A table of electron affinity, ionisation energy and minimum direct gap for films that contain aluminium

For each of 11 films that contain aluminium, the table shows the electron affinity, ionisation energy and minimum direct gap. These are calculated values (HSE06, VASP). The crystal structures were relaxed beforehand with r2SCAN.

```json
[
  {"crystal": "Al5SbAs3P(11-20)", "crystal structure": "R3m", "film": "8.1 Å", "electron affinity (eV)": 4.0, "ionisation energy (eV)": 5.6, "minimum direct gap (eV)": 1.94},
  {"crystal": "Al5As3P2(11-20)", "crystal structure": "R3m", "film": "5.9 Å", "electron affinity (eV)": 4.9, "ionisation energy (eV)": 5.9, "minimum direct gap (eV)": 1.02},
  {"crystal": "LuScAlN3(010)", "crystal structure": "Imm2", "film": "9.0 Å", "electron affinity (eV)": 2.4, "ionisation energy (eV)": 4.2, "minimum direct gap (eV)": 1.82},
  {"crystal": "AlIn2SbP2(010)", "crystal structure": "Imm2", "film": "8.6 Å", "electron affinity (eV)": 3.8, "ionisation energy (eV)": 5.0, "minimum direct gap (eV)": 1.36},
  {"crystal": "Sc3AlInN5(010)", "crystal structure": "Imm2", "film": "4.5 Å", "electron affinity (eV)": 2.2, "ionisation energy (eV)": 4.5, "minimum direct gap (eV)": 2.32},
  {"crystal": "Al3BiSbAs(11-20)", "crystal structure": "P3m1", "film": "8.6 Å", "electron affinity (eV)": 3.8, "ionisation energy (eV)": 5.1, "minimum direct gap (eV)": 1.67},
  {"crystal": "Al2InSbAs2(100)", "crystal structure": "Imm2", "film": "8.4 Å", "electron affinity (eV)": 3.8, "ionisation energy (eV)": 5.4, "minimum direct gap (eV)": 1.79},
  {"crystal": "Al3Ga2As5(11-20)", "crystal structure": "R3m", "film": "6.0 Å", "electron affinity (eV)": 4.7, "ionisation energy (eV)": 5.7, "minimum direct gap (eV)": 1.09},
  {"crystal": "ScAl2GaO6(10-10)", "crystal structure": "P-3m1", "film": "10.9 Å", "electron affinity (eV)": 3.0, "ionisation energy (eV)": 7.1, "minimum direct gap (eV)": 4.04},
  {"crystal": "Al4Sb2AsP(010)", "crystal structure": "Cm", "film": "10.4 Å", "electron affinity (eV)": 4.3, "ionisation energy (eV)": 5.4, "minimum direct gap (eV)": 1.47},
  {"crystal": "AlGa2SbAs2(11-20)", "crystal structure": "P3m1", "film": "6.2 Å", "electron affinity (eV)": 4.6, "ionisation energy (eV)": 5.4, "minimum direct gap (eV)": 0.95}
]
```

As a rule, a larger electron affinity comes with a smaller minimum direct gap here, with some exceptions. Compare Al5SbAs3P(11-20) and AlIn2SbP2(010). The electron affinity is 4.0 eV for Al5SbAs3P(11-20) and 3.8 eV for AlIn2SbP2(010), so Al5SbAs3P(11-20) has the larger electron affinity. Still, its minimum direct gap of 1.94 eV is larger than the 1.36 eV of AlIn2SbP2(010).